**Films with (100) faces: minimum direct gap and electron affinity**

Listed here are 12 films with (100) faces together with their minimum direct gap and electron affinity, each obtained from a PBEsol+D3(BJ) calculation in GPAW 26.7.0. Before these calculations, each structure was relaxed with PBE.

| crystal | crystal structure | film | minimum direct gap (eV) | electron affinity (eV) |
|---|---|---|---|---|
| MgZnF4(100) | P-42_1m | 9.5 Å | 4.467 | 4.4 |
| Al2BN3(100) | Cmc2_1 | 13.4 Å | 2.987 | 2.0 |
| GeO2(100) | rutile | 4.5 Å | 2.565 | 6.1 |
| Zn2CdS3(100) | I-4m2 | 3.9 Å | 2.515 | 3.5 |
| SiGeO4(100) | Cmmm | 15.3 Å | 2.286 | 5.6 |
| GaInP2(100) | Pmn2_1 | 4.0 Å | 2.002 | 3.8 |
| Ag2IBr(100) | P4/nmm | 8.6 Å | 1.378 | 4.4 |
| AlGa2As3(100) | Imm2 | 8.1 Å | 1.305 | 4.0 |
| Cd3TeSeS(100) | Imm2 | 6.6 Å | 1.239 | 4.2 |
| BiSbSe3(100) | Pnma | 17.4 Å | 1.038 | 4.3 |
| Te5Se(100) | P2 | 17.4 Å | 0.537 | 4.6 |
| Ga3BiAs2(100) | I-4m2 | 8.5 Å | 0.284 | 4.0 |

At 6.1 eV, the electron affinity of GeO2(100) is the largest listed, whereas that of Al2BN3(100), at 2.0 eV, is the smallest. Plotted against each other, the electron affinity and the minimum direct gap of these crystals scatter without a clear trend.